The table lists formation energy, density and mean nearest-neighbour distance for 11 crystals that contain nitrogen, calculated with rev-vdW-DF2 in VASP 6.6.1. Unlike the other columns, the mean atomic mass needs no calculation: the formula fixes it.

| crystal | structure | formation energy (eV/atom) | density (g/cm³) | mean nearest-neighbour distance (Å) | mean atomic mass (u) |
|---|---|---|---|---|---|
| GaIn2BN4 | Pmm2 | 0.240 | 5.0 | 1.75 | 45.78 |
| Sb4BrN | P3m1 | 0.173 | 6.4 | 2.76 | 96.83 |
| GaInBiN | P3m1 | 0.121 | 7.3 | 2.25 | 101.88 |
| InBN2 | Cmm2 | 0.034 | 4.5 | 1.60 | 38.41 |
| Tl2NCl | Pmn2_1 | 0.011 | 7.9 | 2.56 | 114.55 |
| GaIn2N3 | Cmcm | -0.006 | 6.9 | 2.05 | 56.90 |
| ZnSnN2 | Pna2_1 | -0.075 | 6.4 | 2.06 | 53.03 |
| NaAlBrN | R3m | -0.212 | 2.6 | 2.12 | 35.97 |
| Ga7InN8 | Cmm2 | -0.275 | 6.2 | 1.93 | 44.68 |
| GaB5PN5 | P3m1 | -0.394 | 3.3 | 1.63 | 18.73 |
| Ti3N | P6_322 | -1.062 | 4.8 | 2.07 | 39.40 |

The mean nearest-neighbour distance is largest for Sb4BrN and smallest for InBN2, at 2.76 Å and 1.60 Å. The mean nearest-neighbour distance and the mean atomic mass tend to rise together, with some exceptions. The comparison between NaAlBrN and GaIn2BN4 breaks the pattern. The mean nearest-neighbour distance is 2.12 Å for NaAlBrN and 1.75 Å for GaIn2BN4, but the mean atomic mass of NaAlBrN, 35.97 u, is lower than the 45.78 u found for GaIn2BN4.

Some of these crystals exist only on paper, and the calculations do not tell which of them can be made.